## Effective hole mass, band gap and effective electron mass of crystals that contain yttrium

We calculated effective hole mass, band gap and effective electron mass for 11 crystals that contain yttrium with LDA, using CP2K, and put the results in the table below. For the structures, we started from ones relaxed with PBEsol.

| crystal | hole mass (mₑ) | band gap (eV) | electron mass (mₑ) |
|---|---|---|---|
| YAlO3 (Imma) | 1.0 | 4.286 | 0.769 |
| YScAl2O6 (P-3m1) | 1.1 | 3.887 | 0.432 |
| Y4S5O (P2_12_12) | 1.0 | 2.081 | 1.991 |
| YSc2Ga3N6 (C2) | 0.4 | 1.340 | 0.461 |
| Y3AlGaN5 (Cm) | 0.5 | 0.849 | 0.323 |
| YSc2Al3N6 (C2/m) | 0.5 | 0.813 | 0.344 |
| YCuSe2 (P2_1/c) | 0.3 | 0.802 | 0.206 |
| Y4InN5 (Immm) | 0.5 | 0.607 | 0.252 |
| Y2Sc4GaInN8 (Fmm2) | 0.4 | 0.585 | 0.259 |
| YSc2Al2N5 (C2/m) | 0.4 | 0.520 | 0.302 |
| YSc3Al2N6 (C2/m) | 0.3 | 0.350 | 0.208 |

There's a general trend here: the larger the effective electron mass, the larger the band gap, more or less. It doesn't hold for YSc2Al2N5 compared with YCuSe2. Its effective electron mass is larger (0.302 mₑ against 0.206 mₑ), yet its band gap, at 0.520 eV, is smaller than that of YCuSe2, at 0.802 eV.

Take the 3 crystals that contain oxygen: mean effective electron mass 1.064 mₑ. The others: mean effective electron mass 0.294 mₑ. Y4S5O has the largest effective electron mass here, 1.991 mₑ. At the other end is YCuSe2, with 0.206 mₑ. As a rule, LDA underestimates band gaps relative to measured values.